We calculated the lattice parameter c, mean nearest-neighbour distance and density of 12 crystals of the WC type with MACE-MPA-0 in MACE and list the results below. The mean atomic mass requires no calculation, since the formula alone fixes it.

| crystal | c (Å) | mean nearest-neighbour distance (Å) | density (g/cm³) | mean atomic mass (u) |
|---|---|---|---|---|
| MoN | 2.863 | 2.17 | 9.201 | 54.98 |
| TiC | 2.733 | 2.21 | 4.649 | 29.94 |
| MoP | 3.142 | 2.44 | 7.426 | 63.46 |
| FeNi | 4.116 | 2.52 | 8.337 | 57.27 |
| MoAs | 3.282 | 2.54 | 8.881 | 85.44 |
| InNi | 3.885 | 2.66 | 8.643 | 86.76 |
| FePt | 4.329 | 2.68 | 14.686 | 125.46 |
| IrRu | 4.360 | 2.69 | 17.268 | 146.64 |
| MoSb | 3.521 | 2.71 | 9.262 | 108.86 |
| PtRu | 4.452 | 2.74 | 16.804 | 148.07 |
| InAu | 3.683 | 2.87 | 11.143 | 155.89 |
| HfGa | 4.530 | 2.91 | 10.498 | 124.11 |

Crystals with a larger mean nearest-neighbour distance tend to have a higher mean atomic mass as well. Compared with FePt, MoSb has a larger mean nearest-neighbour distance (2.71 Å against 2.68 Å) but a lower mean atomic mass (108.86 u against 125.46 u), contrary to the trend. Replacing one element by its heavier group neighbours raises the mean nearest-neighbour distance at every step: MoN 2.17 Å, MoP 2.44 Å, MoAs 2.54 Å, MoSb 2.71 Å.